For 18 crystals that contain indium the table gives volume per atom and density. The numbers were calculated with HSE06, run in the unnamed code. The formula alone gives the mean atomic mass. It does not depend on the calculations.

| crystal | volume per atom (Å³) | mean atomic mass (u) | density (g/cm³) |
|---|---|---|---|
| InSb (Pmna) | 27.994 | 118.29 | 7.016 |
| GaIn3N4 (P-43m) | 14.351 | 58.78 | 6.801 |
| In2AgAuS4 (I-4) | 24.502 | 82.84 | 5.614 |
| InTe (I4/mcm) | 33.041 | 121.21 | 6.092 |
| InCuSeS (P1) | 23.183 | 72.35 | 5.182 |
| In2SeS (P4/nmm) | 23.762 | 85.17 | 5.952 |
| InP (rock salt) | 20.605 | 72.90 | 5.875 |
| In5Sb3P2 (R3m) | 31.163 | 100.13 | 5.335 |
| InFe (P6/mmm) | 19.461 | 85.33 | 7.281 |
| In2SeS (P4/mmm) | 23.750 | 85.17 | 5.955 |
| ScGa4In3O12 (C2/m) | 11.364 | 43.01 | 6.286 |
| YSc3InN5 (Imm2) | 12.203 | 40.86 | 5.560 |
| ScInN2 (P3m1) | 13.972 | 46.95 | 5.580 |
| InPd7 (Fm-3m) | 15.409 | 107.47 | 11.581 |
| InPd5 (R32) | 15.660 | 107.82 | 11.433 |
| InAg (Pmma) | 20.683 | 111.34 | 8.939 |
| AgInTe2 (C2/m) | 27.241 | 119.47 | 7.283 |
| AlIn5Sb3As3 (P3m1) | 30.733 | 99.26 | 5.363 |

InTe has the largest volume per atom in the table, 33.041 Å³, while ScGa4In3O12 has the smallest, 11.364 Å³. A larger volume per atom usually comes with a higher mean atomic mass here, with some exceptions. In2AgAuS4 breaks this: its volume per atom is larger than that of InPd5, 24.502 Å³ against 15.660 Å³, yet its mean atomic mass is lower, 82.84 u against 107.82 u. Compare InCuSeS with InPd7 as well. The volume per atom is larger for InCuSeS, 23.183 Å³ against 15.409 Å³, yet the mean atomic mass of InCuSeS is lower: 72.35 u against 107.47 u for InPd7. Compare InP and InAg: the volume per atom is almost equal (20.605 Å³ against 20.683 Å³), the mean atomic mass is not (72.90 u against 111.34 u).